## Density of states near the Fermi level and distance to the site's neighbours computed for point defects in crystals that contain niobium

Listed below are density of states near the Fermi level and distance to the site's neighbours for 10 point defects in crystals that contain niobium. None of the values is measured, since all come from r2SCAN+D3(BJ) calculations in the unnamed code.

```
crystal,crystal structure,defect,DOS within 0.4 eV of the Fermi level (states/eV per atom),mean distance to neighbours (Å)
Nb2PdSe2S4,C2/m,"Au-doped, cell of 45 atoms",0.18,2.426
Hf5NbC6,P-3m1,"Ta-doped, cell of 48 atoms",0.18,2.251
Nb2Sn2SeS7,P3m1,"Ga-doped, cell of 36 atoms",0.26,2.525
TiNbB2,Amm2,"Mg-doped, cell of 28 atoms",0.37,2.457
Nb2WMoS8,Pmm2,"Ta-doped, cell of 48 atoms",0.39,2.443
NbSeS,Pm,25% Bi,0.41,2.798
NbSe2,P6_3/mmc,"Sb-doped, cell of 24 atoms",0.58,2.755
NbTe2,CdI2 type,12.5% Bi,0.62,2.923
Nb3Si,Pm-3n,"Ga-doped, cell of 32 atoms",1.02,2.875
Nb3In,Pm-3n,"Al-doped, cell of 32 atoms",1.21,2.873
```

Crystals with a larger distance to the site's neighbours tend to have a higher density of states near the Fermi level. Ga-doped Nb2Sn2SeS7 runs against this tendency when compared with Ta-doped Nb2WMoS8. Its distance to the site's neighbours is larger, with 2.525 Å as opposed to 2.443 Å. Its density of states near the Fermi level, however, is lower, with 0.26 states/eV per atom as opposed to 0.39 states/eV per atom. The comparison of NbTe2 with 12.5% Bi with Al-doped Nb3In gives a further counterexample. Although NbTe2 with 12.5% Bi has a larger distance to the site's neighbours than Al-doped Nb3In (2.923 Å against 2.873 Å), its density of states near the Fermi level is lower (0.62 states/eV per atom against 1.21 states/eV per atom). A mean density of states near the Fermi level of 0.31 states/eV per atom is found for the 4 crystals that contain sulfur. The other crystals give a mean of 0.66 states/eV per atom.